**Calculated formation energy, density and lattice parameter a of crystals of space group I4/m that contain oxygen**

The 21 crystals of space group I4/m that contain oxygen below are listed with their formation energy, density and lattice parameter a, computed by PBEsol in CP2K. Unlike the other columns, the mean atomic mass requires no calculation beyond the formula.

| crystal | formation energy (eV/atom) | density (g/cm³) | a (Å) | mean atomic mass (u) |
|---|---|---|---|---|
| Ca2TiRuO6 | −2.5619 | 4.8 | 5.377 | 33 |
| Ca2TaAlO6 | −3.1736 | 5.8 | 5.359 | 38 |
| Ca2TaGaO6 | −2.8882 | 6.1 | 5.428 | 43 |
| Sr2ZnMoO6 | −2.4430 | 5.8 | 5.574 | 43 |
| Sr2TiSnO6 | −2.7270 | 5.7 | 5.625 | 44 |
| Sr4CaO5 | −2.8350 | 4.7 | 8.056 | 47 |
| Sr2ZrSnO6 | −2.8119 | 5.8 | 5.753 | 48 |
| Sr2NbSnO6 | −2.5292 | 5.7 | 5.783 | 48 |
| Sr2CaWO6 | −2.9306 | 6.0 | 5.749 | 50 |
| Sr2HfTiO6 | −3.4003 | 6.5 | 5.619 | 50 |
| Sr2TiIrO6 | −2.5360 | 7.1 | 5.536 | 51 |
| Sr2TiPtO6 | −2.4504 | 7.1 | 5.533 | 51 |
| Sr2TaGaO6 | −2.9147 | 7.1 | 5.565 | 52 |
| Sr2TiPbO6 | −2.4814 | 6.5 | 5.688 | 53 |
| Ca2TaBiO6 | −2.4858 | 6.7 | 5.784 | 57 |
| Sr2HfSnO6 | −2.8758 | 6.9 | 5.733 | 57 |
| Sr2NbBiO6 | −2.5127 | 6.4 | 5.876 | 57 |
| Sr2SnPbO6 | −1.9732 | 6.9 | 5.799 | 60 |
| Ba4CaO5 | −2.6000 | 5.5 | 8.572 | 67 |
| NbSnPb2O6 | −1.7064 | 8.3 | 5.825 | 72 |
| ZrHfPb2O6 | −2.6319 | 9.2 | 5.807 | 78 |

A larger lattice parameter a mostly goes with a higher mean atomic mass in these crystals. An exception is Sr4CaO5: its lattice parameter a is larger than that of Sr2HfSnO6 (8.056 Å against 5.733 Å), yet its mean atomic mass is lower (47 u against 57 u). Sr2ZrSnO6 and Sr2TaGaO6 also depart from the tendency. Sr2ZrSnO6 has the larger lattice parameter a (5.753 Å against 5.565 Å), but its mean atomic mass, 48 u, is lower than that of Sr2TaGaO6, 52 u. The lattice parameter a ranges from 5.359 Å for Ca2TaAlO6 to 8.572 Å for Ba4CaO5. The lattice parameter a shows no steady trend down the group: Sr2TiSnO6 5.625 Å, Sr2ZrSnO6 5.753 Å, Sr2HfSnO6 5.733 Å. Pair with matching lattice parameter a but differing mean atomic mass: Sr2NbSnO6 (5.783 Å, 48 u) and NbSnPb2O6 (5.825 Å, 72 u).